Table of density of states near the Fermi level and distance to the site's neighbours: point defects in crystals that contain hydrogen

Calculated with r2SCAN in VASP, the density of states near the Fermi level and distance to the site's neighbours of 11 point defects in crystals that contain hydrogen are listed here.

```
crystal  crystal structure                      defect  DOS within 0.4 eV of the Fermi level (states/eV per atom)  mean distance to neighbours (Å)
TiH              rock salt  Fe-doped, cell of 32 atoms                                                      0.694                             2.14
YZrHCl                 R3m  Sc-doped, cell of 28 atoms                                                      0.820                             2.73
ScH2              fluorite                     12.5% O                                                      0.310                             2.06
Y2H2C                P-3m1   B-doped, cell of 30 atoms                                                      0.269                             2.60
ZrH               P4_2/mmc                      25% Hf                                                      0.465                             2.01
ZnGeH6                 R-3  Sb-doped, cell of 32 atoms                                                      0.110                             1.87
LuH2              fluorite  Ta-doped, cell of 24 atoms                                                      0.188                             1.98
TiH2                I4/mmm                     12.5% O                                                      0.336                             2.14
NbH2              fluorite   F-doped, cell of 24 atoms                                                      0.304                             2.22
InH2F               P4/mmm   O-doped, cell of 32 atoms                                                      0.116                             2.01
BaGa2H2              P-3m1  Al-doped, cell of 30 atoms                                                      0.054                             1.68
```

At the ends of the distance to the site's neighbours range stand Al-doped BaGa2H2, with 1.68 Å, and Sc-doped YZrHCl, with 2.73 Å. As a rule, though not in every case, the crystals with a higher density of states near the Fermi level also have a larger distance to the site's neighbours. An exception is ZrH with 25% Hf. Its density of states near the Fermi level, 0.465 states/eV per atom, is higher than that of B-doped Y2H2C, 0.269 states/eV per atom, but its distance to the site's neighbours, 2.01 Å, is smaller than the 2.60 Å of B-doped Y2H2C.